### Computed values for crystals that contain oxygen: bulk moduli

The table below lists the calculated bulk moduli of 12 crystals that contain oxygen, obtained with LDA in the unnamed code. The mean atomic mass in the table requires no calculation, since it follows from the formula.

| crystal | structure | bulk modulus (GPa) | mean atomic mass (u) |
|---|---|---|---|
| RuO2 | rutile | 301 | 44 |
| HfSiO4 | I4_1/amd | 244 | 45 |
| SrVO3 | cubic perovskite | 218 | 37 |
| HgCr2O4 | spinel | 196 | 53 |
| ScAlMgO4 | R3m | 186 | 23 |
| CoO | P6_3mc | 184 | 37 |
| SrZrO3 | P4mm | 155 | 45 |
| CaSnO3 | R-3 | 140 | 41 |
| TcAgO4 | I4_1/a | 71 | 45 |
| MgO2H2 | P-3m1 | 69 | 12 |
| TeO2 | P2_12_12_1 | 30 | 53 |
| NiO2 | R-3m | 27 | 30 |

No obvious connection between the mean atomic mass and the bulk modulus emerges from these values. Of all entries, RuO2 shows the highest bulk modulus, 301 GPa, and NiO2 the lowest, 27 GPa.